# Results for crystals of space group C2: formation energy and mean nearest-neighbour distance

The table lists the formation energy and mean nearest-neighbour distance of 16 crystals of space group C2, which we calculate with PBE+D3(BJ) in CP2K 2026.2.

```
crystal,formation energy (eV/atom),mean nearest-neighbour distance (Å)
Ga2In4As5P,-0.21,2.536
AlB5Sb3N3,0.18,1.697
Ga2In4SbAs5,-0.17,2.587
BiSbBr6,-0.92,2.855
SiO2,-2.69,1.623
Bi4Te3O3,-0.50,2.481
Ga2In4As5N,-0.11,2.387
In6SbAsP4,-0.15,2.593
InB5Sb3N3,0.24,1.729
Bi4Se3O3,-0.65,2.438
GeSnSe2S2,-0.31,2.329
GaB5Sb3N3,0.20,1.704
AlB5P3N3,-0.36,1.606
Sn9Pb,0.00,3.054
K2SnPbO3,-1.37,2.319
InTlTe5,-0.19,2.895
```

Of all entries, Sn9Pb shows the largest mean nearest-neighbour distance (3.054 Å) and AlB5P3N3 the smallest mean nearest-neighbour distance (1.606 Å). In this table, mean nearest-neighbour distance and formation energy show no clear relation. SiO2 and AlB5P3N3 have nearly the same mean nearest-neighbour distance (1.623 Å and 1.606 Å), but clearly different values of formation energy: -2.69 eV/atom and -0.36 eV/atom.